What follows is a table of 11 hydrogen interstitials. The defect formation energy and maximum shift of a host atom given for each were calculated in UPET with PET-OMat-S+D3(BJ).

```
crystal   crystal structure                                                                    defect  defect formation energy (eV)  max. shift of a host atom (Å)
AlBPN                 P-6m2                                          H interstitial, cell of 37 atoms                         -0.83                           0.16
Li3N                 P6/mmm  H interstitial, +1% biaxial strain in the (0001) plane, cell of 33 atoms                         -0.20                           0.61
ZnGeN2                 P3m1                                          H interstitial, cell of 37 atoms                          0.27                           0.23
LiH2N                   I-4                                          H interstitial, cell of 65 atoms                          0.42                           0.63
Ge3N4                P6_3/m                                          H interstitial, cell of 29 atoms                          0.51                           0.27
InSb            zinc blende                                          H interstitial, cell of 33 atoms                          0.88                           0.50
BiBrO                P4/nmm                                          H interstitial, cell of 25 atoms                          1.17                           0.47
Ag4Br3Cl              Pm-3m                                          H interstitial, cell of 33 atoms                          1.29                           1.03
PtP2                   Pa-3                                          H interstitial, cell of 25 atoms                          1.46                           0.37
ZnO               rock salt                                          H interstitial, cell of 33 atoms                          1.67                           0.26
C                   diamond                                          H interstitial, cell of 33 atoms                          3.40                           0.33
```

The maximum shift of a host atom spans a range from 0.16 Å for the H interstitial in AlBPN up to 1.03 Å for the H interstitial in Ag4Br3Cl. Between the defect formation energy and the maximum shift of a host atom no clear relation can be seen in this table.

All defects considered here are neutral. Their energies refer to exchange of atoms with the pure elements.